**Crystals with the rutile structure: lattice parameter c and mean nearest-neighbour distance**

Here we look at 16 crystals with the rutile structure. For each of them the table gives the lattice parameter c and mean nearest-neighbour distance, calculated with MACE-MPA-0 in MACE 0.3.16.

\begin{tabular}{lrr}
\hline
crystal & c (Å) & mean nearest-neighbour distance (Å) \\
\hline
ZnH2 & 2.79 & 1.80 \\
CuO2 & 2.97 & 1.91 \\
MgH2 & 3.03 & 1.93 \\
PdO2 & 3.16 & 2.01 \\
ZnF2 & 3.18 & 2.07 \\
W2N & 2.95 & 2.07 \\
CoF2 & 3.24 & 2.08 \\
CaH2 & 3.71 & 2.23 \\
Hf2N & 3.24 & 2.24 \\
CeO2 & 3.57 & 2.25 \\
CdF2 & 3.58 & 2.27 \\
Hf2C & 3.31 & 2.27 \\
CaF2 & 3.60 & 2.29 \\
IrS2 & 3.75 & 2.32 \\
IrSe2 & 3.91 & 2.48 \\
CaI2 & 4.69 & 3.14 \\
\hline
\end{tabular}

There is a tendency in the table for the lattice parameter c to be larger where the mean nearest-neighbour distance is larger. An exception is Hf2C. Its mean nearest-neighbour distance (2.27 Å) is larger than that of CaH2 (2.23 Å), while its lattice parameter c (3.31 Å) is smaller than that of CaH2 (3.71 Å). Of all the crystals listed, CaI2 has the largest mean nearest-neighbour distance, at 3.14 Å. The smallest mean nearest-neighbour distance belongs to ZnH2, at 1.80 Å.